Calculations with r2SCAN, performed in VASP, provide the maximum atomic spin moments of the 10 crystals of four elements tabulated below. The crystal structures had been relaxed with PBE+U beforehand. The mean atomic mass in the table is not a calculated result but follows directly from the chemical formula.

| crystal | structure | max. spin moment of an atom (μB) | mean atomic mass (u) |
|---|---|---|---|
| MnGaHgF6 | P321 | 4.6 | 48.80 |
| Ba4NbV6O16 | I-43m | 1.7 | 44.59 |
| BaSr3Mn4O12 | P-6m2 | 2.8 | 40.60 |
| LiNi2Rh3O8 | Cm | 1.7 | 40.07 |
| CaLaCo3O7 | P2_1 | 2.9 | 38.98 |
| Sr3NiSi2O8 | C2/c | 1.7 | 36.12 |
| MnCr8Ni3O16 | Pmm2 | 4.4 | 32.25 |
| Na2CoGe2O6 | Fdd2 | 2.6 | 31.47 |
| RbKCr2F10 | Pmc2_1 | 2.0 | 29.90 |
| LiMnOF3 | P2_1 | 2.9 | 22.48 |

A comparison of group means shows that the 4 crystals that contain manganese average 3.7 μB in maximum atomic spin moment, and the others 2.1 μB. Within this set, the maximum atomic spin moment shows no evident dependence on the mean atomic mass.